# Table of outward shift of the neighbours and maximum shift of a host atom for point defects in crystals that contain sulfur

For 9 point defects in crystals that contain sulfur, outward shift of the neighbours and maximum shift of a host atom were calculated with Stillinger-Weber in LAMMPS 22 Jul 2025 and are tabulated below.

```
crystal    crystal structure                                      defect  mean outward shift of neighbours (Å)  max. shift of a host atom (Å)
Cd5HgS6                 P3m1  Cd vacancy (site 3 of 5), cell of 35 atoms                                 0.003                          0.004
Cd2SeS                Pmn2_1          Se-on-S antisite, cell of 32 atoms                                 0.058                          0.059
ZnS                   P6_3mc   S vacancy (site 3 of 3), cell of 35 atoms                                -0.060                          0.066
Zn4TeSe2S              P-42m          S-on-Se antisite, cell of 32 atoms                                -0.075                          0.076
Zn4SeS3                P-43m          Se-on-S antisite, cell of 32 atoms                                 0.074                          0.076
MoTeS                      –   Te-on-S antisite, sheet, cell of 36 atoms                                 0.054                          0.098
Zn2CdSeS2               Imm2         Zn-on-Cd antisite, cell of 30 atoms                                -0.114                          0.134
ZnCd2HgS4               P3m1         Cd-on-Zn antisite, cell of 32 atoms                                 0.120                          0.155
Hg2SeS                 P-4m2                Hg vacancy, cell of 31 atoms                                -0.178                          0.488
```

The largest maximum shift of a host atom belongs to the Hg vacancy in Hg2SeS (0.488 Å), the smallest to the Cd vacancy in Cd5HgS6 (0.004 Å). Here the maximum shift of a host atom and the outward shift of the neighbours are not clearly related.